The table below lists volume per atom, Debye temperature and bulk modulus for 6 crystals of space group I4mm that contain germanium. All values are calculated, using r2SCAN in the unnamed plane-wave code.

```
crystal   volume per atom (Å³)  elastic Debye temperature (K)  bulk modulus (GPa)
Fe2Si3Ge                 12.64                            672              185.30
WSiGe                    14.22                            538              209.96
TiWGe                    15.45                            412              194.32
VWGe                     14.44                            357              220.55
TaWGe                    16.15                            312              219.41
SrPdGe3                  20.68                            273               79.85
```

- For volume per atom, SrPdGe3 is at the top with 20.68 Å³. Fe2Si3Ge is at the bottom with 12.64 Å³.
- Debye temperature and volume per atom tend to go opposite ways. Where the Debye temperature is higher, the volume per atom is usually smaller.
- TiWGe and VWGe go against this. TiWGe has the higher Debye temperature of the two (412 K against 357 K), but its volume per atom is larger: 15.45 Å³ against 14.44 Å³.